# Computed density of states near the Fermi level, mean nearest-neighbour distance, Fermi velocity and formation energy for crystals that contain vanadium

The table lists the density of states near the Fermi level, mean nearest-neighbour distance, Fermi velocity and formation energy of 10 crystals that contain vanadium, calculated with PBEsol in the unnamed plane-wave code.

| crystal | structure | DOS within 0.2 eV of the Fermi level (states/eV per atom) | mean nearest-neighbour distance (Å) | mean Fermi velocity (×10⁵ m/s) | formation energy (eV/atom) |
|---|---|---|---|---|---|
| VCo2 | Immm | 1.405 | 2.4652 | 2.4 | -0.11 |
| LuVMo2 | P2/m | 1.010 | 2.6490 | 3.7 | 0.28 |
| HfVCd | I4mm | 0.995 | 2.8575 | 2.6 | 0.17 |
| VIrRuGe | P4mm | 0.840 | 2.5889 | 3.8 | -0.26 |
| ZrVC | R3m | 0.825 | 2.1113 | 3.1 | -0.48 |
| V2B | CdI2 type | 0.761 | 2.0856 | 3.1 | -0.18 |
| TaVC2 | P4/mmm | 0.486 | 2.1485 | 5.3 | -0.55 |
| VMoC | P3m1 | 0.473 | 2.0378 | 4.7 | -0.38 |
| CaVAsBr | Pmm2 | 0.472 | 2.5851 | 2.8 | -0.60 |
| VH2 | fluorite | 0.453 | 1.8031 | 3.6 | -0.31 |

Crystals with a larger mean nearest-neighbour distance tend to have a higher density of states near the Fermi level as well. The tendency does not hold for CaVAsBr compared with ZrVC. Although the mean nearest-neighbour distance of CaVAsBr is larger, 2.5851 Å as opposed to 2.1113 Å, its density of states near the Fermi level of 0.472 states/eV per atom is lower than the 0.825 states/eV per atom of ZrVC. The comparison of HfVCd with VCo2 yields a further exception. Of the two, HfVCd has the larger mean nearest-neighbour distance, 2.8575 Å as opposed to 2.4652 Å. Its density of states near the Fermi level, however, is lower: 0.995 states/eV per atom for HfVCd against 1.405 states/eV per atom for VCo2. The mean nearest-neighbour distance ranges from 1.8031 Å for VH2 to 2.8575 Å for HfVCd.